Calculated maximum gap near the Fermi level and substitution energy of point defects in crystals that contain niobium

Below are the maximum gap near the Fermi level and substitution energy of 11 point defects in crystals that contain niobium, as calculated using PBE in CP2K.

| crystal | crystal structure | defect | max. gap near the Fermi level (eV) | substitution energy (eV) |
|---|---|---|---|---|
| NbTl3Se4 | I-43m | Ta-doped, cell of 32 atoms | 2.113 | -0.07 |
| KNbSe2 | P6_3/mmc | As-doped, −2% biaxial strain in the (0001) plane, cell of 32 atoms | 0.682 | 1.29 |
| Li2TaNbS6 | Pmc2_1 | W-doped, cell of 40 atoms | 0.433 | 1.80 |
| LiNbO3 | R3c | Mg-doped, cell of 40 atoms | 3.139 | 0.34 |
| Li16Nb2N8O | R-3 | S-doped, cell of 27 atoms | 2.573 | 0.96 |
| Li2TaNbO6 | Amm2 | W-doped, cell of 40 atoms | 2.750 | 3.25 |
| NbFeSb | half-Heusler | W-doped, cell of 24 atoms | 0.371 | 1.91 |
| NbVO5 | Pnma | Mo-doped, cell of 28 atoms | 1.867 | 1.68 |
| NbCu3Se4 | P-43m | Te-doped, cell of 32 atoms | 1.302 | 0.33 |
| NaLiNb2O6 | R3 | Ta-doped, cell of 40 atoms | 3.193 | -1.19 |
| KNbF6 | P4_2/mcm | Mo-doped, cell of 32 atoms | 3.823 | 3.95 |

In this table there is no clear relationship between substitution energy and maximum gap near the Fermi level. Of the crystals listed, Mo-doped KNbF6 has the highest substitution energy (3.95 eV) and Ta-doped NaLiNb2O6 the lowest (-1.19 eV).

The defects carry no charge, and the energies quoted assume atoms are exchanged with the pure elements.